Maximum gap near the Fermi level and maximum atomic spin moment for point defects in crystals that contain zinc

The following table contains calculated maximum gap near the Fermi level and maximum atomic spin moment for 8 point defects in crystals that contain zinc. All calculations used mBJ and were run in VASP. All calculations used structures that had been relaxed beforehand with PBE.

\begin{tabular}{lrrrr}
\hline
crystal & crystal structure & defect & max. gap near the Fermi level (eV) & max. spin moment of an atom (μB) \\
\hline
Mg3ZnO4 & Pm-3m & H interstitial, cell of 33 atoms & 2.59 & 0.264 \\
ZnCd2SeS2 & P3m1 & 12.5\% As & 1.55 & 0.348 \\
MgZnO2 & P3m1 & P-doped, cell of 36 atoms & 2.08 & 0.420 \\
ZnBeO2 & P3m1 & Li-doped, cell of 36 atoms & 3.88 & 0.130 \\
MgZnF4 & Cmmm & In-doped, cell of 24 atoms & 4.85 & 0.666 \\
LaZnPO & P4/nmm & P vacancy, −2.4\% biaxial strain in the (001) plane, cell of 31 atoms & 0.87 & 0.059 \\
ZnAlGaO4 & R3m & 25\% N & 0.99 & 0.601 \\
ZnSnO3 & R32 & Al-doped, cell of 40 atoms & 2.47 & 0.155 \\
\hline
\end{tabular}

Across the table, the maximum gap near the Fermi level is largest for In-doped MgZnF4 (4.85 eV) and smallest for the P vacancy in LaZnPO (0.87 eV). For the crystals considered here, knowing the maximum atomic spin moment gives little indication of the maximum gap near the Fermi level. Taking the 3 entries that contain magnesium separately, we obtain a mean maximum gap near the Fermi level of 3.17 eV, against 1.95 eV for the rest of the table.